## Computed maximum shift of a host atom and defect formation energy for zinc interstitials

The maximum shift of a host atom and defect formation energy of 8 zinc interstitials were computed with SevenNet-l3i5. SevenNet 0.13.0 was used for all runs, and the table shows the results.

```
crystal     crystal structure                             defect  max. shift of a host atom (Å)  defect formation energy (eV)
ZnS                    P6_3mc  Zn interstitial, cell of 33 atoms                          0.112                          2.24
ZnCd5Se4S2               P3m1  Zn interstitial, cell of 37 atoms                          0.120                          1.34
MgZnSe2                   R3m  Zn interstitial, cell of 29 atoms                          0.136                          1.69
NaZnAs                 P4/nmm  Zn interstitial, cell of 25 atoms                          0.356                          1.80
MgZn4O5                   R3m  Zn interstitial, cell of 31 atoms                          0.710                          3.09
MgZn3O4                  P3m1  Zn interstitial, cell of 33 atoms                          0.765                          3.40
Mg2ZnCdO4                P3m1  Zn interstitial, cell of 33 atoms                          1.385                          1.91
MgZn4Cd3O8               P3m1  Zn interstitial, cell of 33 atoms                          1.574                          1.77
```

At the top of the range in defect formation energy is the Zn interstitial in MgZn3O4, with 3.40 eV. At the bottom is the Zn interstitial in ZnCd5Se4S2, with 1.34 eV. In this table, the defect formation energy and the maximum shift of a host atom show no clear relation. The mean defect formation energy is 2.54 eV for the 4 crystals that contain oxygen, and 1.77 eV for the others. The Zn interstitial in NaZnAs and the Zn interstitial in MgZn4Cd3O8 have nearly the same defect formation energy, 1.80 eV and 1.77 eV. Their maximum shifts of a host atom differ clearly, with 0.356 Å against 1.574 Å. The defects carry no charge. Their energies refer to the pure elements as the source and sink of atoms.